# Computed band gaps for crystals that contain barium

Listed here are 12 crystals that contain barium with their band gaps, calculated with HSEsol in VASP. We took the structures from earlier relaxations with r2SCAN. The mean atomic mass follows directly from the formula and was not calculated.

| crystal | structure | band gap (eV) | mean atomic mass (u) |
|---|---|---|---|
| BaSr2Nb2O8 | R3m | 5.8 | 48 |
| Ba2ScTaO6 | Fm-3m | 4.6 | 60 |
| BaTiO3 | I4/m | 3.9 | 47 |
| BaSrZrTiO6 | F-43m | 3.8 | 46 |
| BaSrZrTiO6 | P4_2/mmc | 3.8 | 46 |
| Ba2SrHfTi2O9 | Cmmm | 3.6 | 52 |
| BaNaHfBiO6 | P4/nmm | 3.0 | 64 |
| BaNaHfBiO6 | F-43m | 3.0 | 64 |
| Ba4Sn3PbS8 | P1 | 2.3 | 86 |
| BaPbS2 | P2_1/c | 2.2 | 102 |
| Ba2ScNbO6 | P4/mmm | 1.7 | 51 |
| Ba3PN | Pm-3m | 0.7 | 91 |

The largest band gap in the table is that of BaSr2Nb2O8, 5.8 eV. The smallest is that of Ba3PN, 0.7 eV. Crystals with a higher mean atomic mass mostly have a smaller band gap. An exception is BaNaHfBiO6 (P4/nmm). Its mean atomic mass is higher than that of Ba2ScNbO6 (64 u against 51 u), but its band gap is larger: 3.0 eV against 1.7 eV. The 9 crystals that contain oxygen have a mean band gap of 3.7 eV. The others have a mean of 1.7 eV.